The mean nearest-neighbour distance and lattice parameter c reported here for 7 crystals of space group Ama2 that contain tungsten are calculated values. They were obtained with LAMMPS, using EAM.

| crystal | mean nearest-neighbour distance (Å) | c (Å) |
|---|---|---|
| W3Mo | 2.62 | 7.203 |
| TaW2Mo | 2.63 | 7.213 |
| WMo | 2.62 | 7.227 |
| TaW3 | 2.64 | 7.274 |
| TaW | 2.65 | 7.292 |
| TiW3 | 2.63 | 7.310 |
| Ta2PtW | 2.66 | 7.410 |

Where the lattice parameter c is larger, the mean nearest-neighbour distance is mostly larger too. Counter to this tendency, the mean nearest-neighbour distance of TiW3 (2.63 Å) is smaller than that of TaW3 (2.64 Å), even though the lattice parameter c of TiW3 is larger (7.310 Å vs 7.274 Å).